### Crystals that contain tellurium compared by Poisson's ratio, Young's modulus and density

The values of Poisson's ratio, Young's modulus and density in this table are calculated, not measured. They come from MACE-MPA-0 runs in MACE for 12 crystals that contain tellurium.

```
crystal,Poisson's ratio,Young's modulus (GPa),density (g/cm³)
Cd2Hg3Te3Se2 (Cm),0.3323,36,6.618
BeSnTeC (I2_12_12_1),0.3557,54,5.782
W2MoTeO12 (P1),0.1215,174,5.774
ZnCu2GeTe4 (Aem2),0.3265,46,5.670
MgHgTeSe (P3m1),0.3265,39,5.479
CdFeTe2 (P-4m2),0.3501,37,5.431
Ba2Te3 (I4_1md),0.3072,32,5.417
Mn2GaAgTe4 (I-42m),0.3484,35,5.149
Zn6TeS5 (P3m1),0.3132,68,4.355
Al3GaGeSb2Te (Cm),0.2969,62,4.315
MgZn5TeS5 (P3m1),0.3449,53,4.010
Mg3CdTe3S (Pmm2),0.3350,38,3.889
```

The Poisson's ratio and the density show no clear relation in this table.